## Exercise: ionisation energy and band gap of sheets that contain selenium

Below are 10 sheets that contain selenium. Their ionisation energy and band gap were computed at the rSCAN level with GPAW 26.7.0. Before these calculations, all structures had been relaxed with PBE+D3(BJ).

```
crystal	form	ionisation energy (eV)	band gap (eV)
HfSe2	single layer	6.72	1.2
ZrHf3Se4S4	2 layers	6.12	0.8
ZrHfSe4	2 layers	5.84	0.6
ZrTeSe	3 layers	5.84	0.5
Bi2Se3	2 layers	5.80	0.7
InSe	3 layers	5.80	1.1
Cu2WSe2S2	single layer	5.67	1.6
MoSe2	4 layers	5.18	1.0
WSe2	2 layers	5.18	1.4
Sb2Te2Se	3 layers	4.72	0.3
```

Of all the crystals, Cu2WSe2S2 has the largest band gap, with 1.6 eV. At the other end stands Sb2Te2Se, with 0.3 eV. We look for a trend between the band gap and the ionisation energy. This table shows none.